### Calculated effective electron mass, density, mean nearest-neighbour distance and effective hole mass of crystals of space group P-3m1

For 7 crystals of space group P-3m1, effective electron mass, density, mean nearest-neighbour distance and effective hole mass were computed at the LDA level using GPAW and are summarized in the table.

| crystal | electron mass (mₑ) | density (g/cm³) | mean nearest-neighbour distance (Å) | hole mass (mₑ) |
|---|---|---|---|---|
| Hf2CN4 | 1.165 | 8.540 | 1.70 | 1.59 |
| Mg4ZnHgO6 | 0.455 | 6.463 | 2.11 | 1.24 |
| Sc2GaInO6 | 0.300 | 5.243 | 2.04 | 0.73 |
| SrZn2P2 | 0.322 | 4.840 | 2.52 | 0.21 |
| BaCa2Sb2 | 0.481 | 4.223 | 3.17 | 0.49 |
| Cs2LiGaH6 | 0.390 | 3.952 | 2.05 | 0.73 |
| CaMg2P2 | 0.392 | 2.444 | 2.61 | 0.32 |

Crystals with a larger effective hole mass tend to have a higher density. Compared with SrZn2P2, Cs2LiGaH6 has a larger effective hole mass (0.73 mₑ against 0.21 mₑ), while its density is lower (3.952 g/cm³ against 4.840 g/cm³). The density ranges from 2.444 g/cm³ for CaMg2P2 to 8.540 g/cm³ for Hf2CN4.